# Crystals that contain germanium: effective electron mass, band gap and volume per atom

This table holds effective electron mass, band gap and volume per atom of 9 crystals that contain germanium. None of it is measured. I calculated everything with vdW-DF-C09 in SIESTA. The mean atomic mass column comes straight from the formula.

```json
[
  {"crystal": "Ge2Bi2Te4S (R3m)", "electron mass (mₑ)": 0.2, "mean atomic mass (u)": 123, "band gap (eV)": 0.413, "volume per atom (Å³)": 30.01},
  {"crystal": "GeSnS2 (Cc)", "electron mass (mₑ)": 0.2, "mean atomic mass (u)": 64, "band gap (eV)": 0.800, "volume per atom (Å³)": 22.16},
  {"crystal": "Hf2GeO6 (C222)", "electron mass (mₑ)": 0.6, "mean atomic mass (u)": 58, "band gap (eV)": 4.346, "volume per atom (Å³)": 21.57},
  {"crystal": "GeSnN2 (Ima2)", "electron mass (mₑ)": 0.2, "mean atomic mass (u)": 55, "band gap (eV)": 0.550, "volume per atom (Å³)": 14.20},
  {"crystal": "Ge2N2O (Cmc2_1)", "electron mass (mₑ)": 0.3, "mean atomic mass (u)": 38, "band gap (eV)": 2.511, "volume per atom (Å³)": 13.59},
  {"crystal": "Hf3Ge3N8 (R3)", "electron mass (mₑ)": 0.3, "mean atomic mass (u)": 62, "band gap (eV)": 1.067, "volume per atom (Å³)": 13.32},
  {"crystal": "Mg3ZnGe2O8 (R-3m)", "electron mass (mₑ)": 0.3, "mean atomic mass (u)": 29, "band gap (eV)": 2.128, "volume per atom (Å³)": 10.34},
  {"crystal": "Mg2GeO4 (spinel)", "electron mass (mₑ)": 0.3, "mean atomic mass (u)": 26, "band gap (eV)": 2.893, "volume per atom (Å³)": 10.30},
  {"crystal": "MgGeN2 (R-3m)", "electron mass (mₑ)": 0.4, "mean atomic mass (u)": 31, "band gap (eV)": 2.073, "volume per atom (Å³)": 9.75}
]
```

Hf2GeO6 has the largest band gap in the table, 4.346 eV. Ge2Bi2Te4S has the smallest, 0.413 eV. The band gap and the effective electron mass tend to rise together in this table. Compare Mg2GeO4 and MgGeN2. The band gap of Mg2GeO4 is larger (2.893 eV against 2.073 eV), but its effective electron mass, 0.3 mₑ, is smaller than that of MgGeN2, 0.4 mₑ.